Using SevenNet 0.13.0 with SevenNet-0, we computed the transverse speed of sound, shear modulus and volume per atom of 19 crystals that contain oxygen. The table gives the values.

| crystal | structure | transverse speed of sound (km/s) | shear modulus (GPa) | volume per atom (Å³) |
|---|---|---|---|---|
| Al5In3O12 | P1 | 3.921 | 87 | 9.837 |
| ZrHfSiGeO8 | I-4m2 | 3.797 | 86 | 11.600 |
| MgSb2O6 | P-42_1m | 3.627 | 74 | 11.993 |
| Y2O3 | R-3c | 3.421 | 59 | 14.953 |
| Al4CdCuO8 | F-43m | 3.361 | 53 | 10.341 |
| Hf2TiNbO8 | Pmmm | 3.287 | 77 | 12.114 |
| BaCaHf2O6 | Pmm2 | 3.222 | 75 | 14.423 |
| MgMoO4 | Cmcm | 2.998 | 33 | 13.861 |
| Ba2LiScO4 | P4/mmm | 2.906 | 39 | 17.746 |
| Na2V3MnO8 | R3 | 2.838 | 31 | 11.946 |
| MgZn4O5 | Cm | 2.816 | 39 | 12.390 |
| MgZn6CdO8 | Cm | 2.626 | 36 | 12.908 |
| SiSnPb2O6 | R-3 | 2.512 | 57 | 12.023 |
| ScTa2GaO8 | Cm | 2.475 | 39 | 13.125 |
| NaNb2AgO6 | R3 | 2.377 | 30 | 12.731 |
| NbSb3O10 | Cm | 2.280 | 26 | 14.473 |
| YTeO | Cmce | 2.057 | 26 | 21.156 |
| FeSnBi2O6 | R3 | 1.877 | 29 | 13.976 |
| AlAu2PbO4 | P-3m1 | 1.664 | 28 | 14.260 |

Of the crystals in the table, Al5In3O12 had the highest transverse speed of sound (3.921 km/s) and AlAu2PbO4 the lowest transverse speed of sound (1.664 km/s). Crystals with a higher shear modulus mostly had a higher transverse speed of sound as well, though not in every case.

Comparing SiSnPb2O6 with MgMoO4 gave an exception. SiSnPb2O6 had a higher shear modulus, 57 GPa against 33 GPa, and still a transverse speed of sound that was lower, 2.512 km/s against 2.998 km/s. Averaged over the 3 crystals that contain hafnium, the transverse speed of sound was 3.435 km/s. For the remaining crystals the mean was 2.735 km/s.